The density of states near the Fermi level, mean nearest-neighbour distance and formation energy in this table belong to 18 crystals that contain tantalum and result from calculations with r2SCAN in the unnamed code. The column with the mean atomic mass follows from the formula and does not depend on the calculations.

| crystal | structure | DOS within 0.2 eV of the Fermi level (states/eV per atom) | mean nearest-neighbour distance (Å) | mean atomic mass (u) | formation energy (eV/atom) |
|---|---|---|---|---|---|
| Hf2TiTaSi4 | Pmm2 | 0.51 | 2.65 | 87.27 | -0.392 |
| ZrTaC2 | P4/nmm | 0.22 | 2.23 | 74.05 | -0.907 |
| ZrTa | CsCl type | 1.86 | 2.97 | 136.09 | 0.249 |
| HfTaSi | Ima2 | 0.50 | 2.65 | 129.17 | -0.684 |
| TaNbN2 | Pmm2 | 0.04 | 2.22 | 75.47 | -1.338 |
| TaNb2W | F-43m | 1.04 | 2.82 | 137.65 | -0.035 |
| TaW6 | Fmmm | 0.36 | 2.74 | 183.43 | -0.035 |
| Ti2TaWSi4 | Pmm2 | 0.43 | 2.61 | 71.61 | -0.296 |
| TaW2Mo | P4mm | 0.40 | 2.75 | 161.15 | -0.115 |
| ZrTaAlC | P-6m2 | 0.36 | 2.40 | 77.79 | -0.702 |
| Y4TaN5 | I4 | 0.23 | 2.23 | 60.66 | -1.790 |
| HfTa3CN3 | Pm-3m | 0.39 | 2.22 | 96.92 | -1.153 |
| Hf3TaN4 | P4/mmm | 0.29 | 2.22 | 96.56 | -1.650 |
| HfTaNb2C4 | P4/mmm | 0.30 | 2.26 | 74.16 | -0.824 |
| TaW | Fd-3m | 0.71 | 2.79 | 182.39 | -0.065 |
| TaAlCoIr | P4mm | 0.56 | 2.55 | 114.77 | -0.581 |
| Ti2TaBi | P4/mmm | 0.76 | 2.89 | 121.42 | -0.121 |
| TaMo2N3 | P-62m | 0.53 | 2.19 | 69.15 | -0.717 |

You can see a tendency for the mean nearest-neighbour distance to be larger where the formation energy is higher. TaMo2N3 and Y4TaN5 go against the tendency. The formation energy of TaMo2N3 is higher (-0.717 eV/atom, compared with -1.790 eV/atom), and still its mean nearest-neighbour distance is smaller: 2.19 Å compared with 2.23 Å. Another exception appears for TaW6 and Ti2TaBi. The formation energy of TaW6 is higher than that of Ti2TaBi, at -0.035 eV/atom versus -0.121 eV/atom, but TaW6 has a smaller mean nearest-neighbour distance: 2.74 Å compared with 2.89 Å. The mean nearest-neighbour distance ranges from 2.19 Å for TaMo2N3 up to 2.97 Å for ZrTa.